The defect formation energy and gap between filled and empty levels shown here for 13 point defects in crystals that contain selenium were not measured but calculated, with rev-vdW-DF2 as implemented in VASP 6.6.1.

| crystal | crystal structure | defect | defect formation energy (eV) | gap between filled and empty levels (eV) |
|---|---|---|---|---|
| PdSeS | P2_1/c | Pd-on-Se antisite, cell of 24 atoms | 1.10 | 0.018 |
| Mo4Te7Se | P3m1 | Te vacancy (site 1 of 7), cell of 35 atoms | 2.69 | 0.000 |
| TiSnSe2S2 | P3m1 | Se vacancy (next to 3 Ti), cell of 23 atoms | 2.14 | 0.000 |
| W2Se3S | P3m1 | Se vacancy (site 1 of 3), cell of 23 atoms | 3.03 | 0.286 |
| WMo2Se2S4 | P3m1 | Mo-on-Se antisite (next to 3 Mo), cell of 36 atoms | 4.62 | 0.000 |
| W3MoSe3S5 | Pm | Mo-on-Se antisite (next to 1 Mo and 2 W), cell of 24 atoms | 4.80 | 0.000 |
| W3MoTe4Se4 | P3m1 | W-on-Te antisite (site 2 of 4), cell of 36 atoms | 4.13 | 0.000 |
| SnSeS | P3m1 | S-on-Sn antisite (site 3 of 4), cell of 36 atoms | 1.80 | 0.497 |
| WTeSe | P-6m2 | W-on-Se antisite, cell of 24 atoms | 5.63 | 0.000 |
| Al4Se3S | Cm | S interstitial, cell of 33 atoms | −1.08 | 1.284 |
| GaInSe2 | P3m1 | Se vacancy (site 1 of 6), cell of 35 atoms | 2.95 | 0.226 |
| WMoTeSe3 | P3m1 | Se vacancy (site 5 of 6), cell of 35 atoms | 3.34 | 0.042 |
| ZrHf3Se5S3 | Cm | Se-on-S antisite (site 2 of 3), cell of 24 atoms | 0.58 | 0.372 |

In most cases, a larger gap between filled and empty levels was accompanied by a lower defect formation energy. An exception to this tendency was the Se vacancy in WMoTeSe3: its gap between filled and empty levels was larger than that of the Se vacancy in TiSnSe2S2 (0.042 eV against 0.000 eV), yet its defect formation energy was higher (3.34 eV against 2.14 eV). Another exception involved the Se vacancy in W2Se3S and the Pd-on-Se antisite in PdSeS. Although the Se vacancy in W2Se3S had the larger gap between filled and empty levels, at 0.286 eV against 0.018 eV for the Pd-on-Se antisite in PdSeS, its defect formation energy of 3.03 eV was higher than the 1.10 eV found for the Pd-on-Se antisite in PdSeS. Defect energies were computed for the neutral state, taking the pure elements as the reference for atoms added or removed.